Calculated formation energy and lattice parameter a of crystals of space group I-4

Set: 6 crystals of space group I-4. Quantities: formation energy and lattice parameter a. Source: r2SCAN+D3(BJ) calculations in the unnamed code. Mean atomic mass comes from the formula, not from the calculations.

```
crystal     mean atomic mass (u)  formation energy (eV/atom)   a (Å)
NbPS4                         42                       -0.50  5.5207
NbSbS4                        57                       -0.55  5.5277
NbAsS4                        49                       -0.49  5.4195
Mg2SiGeN4                     26                       -1.08  4.6240
BeCu2GeTe4                    90                       -0.18  5.8889
ZnCu2GeTe4                    97                       -0.20  5.9849
```

The formation energy spans from -1.08 eV/atom for Mg2SiGeN4 to -0.18 eV/atom for BeCu2GeTe4. A higher formation energy usually goes with a higher mean atomic mass in this table. Compare NbPS4 and NbSbS4. NbPS4 has the higher formation energy, -0.50 eV/atom against -0.55 eV/atom. Its mean atomic mass, 42 u, is still lower than the 57 u of NbSbS4. Only one element is swapped, moving down its group. The formation energy shows no steady trend: NbPS4 -0.50 eV/atom, NbAsS4 -0.49 eV/atom, NbSbS4 -0.55 eV/atom.

Not every crystal here is known to be makeable. Some exist only on paper. These calculations do not settle that question.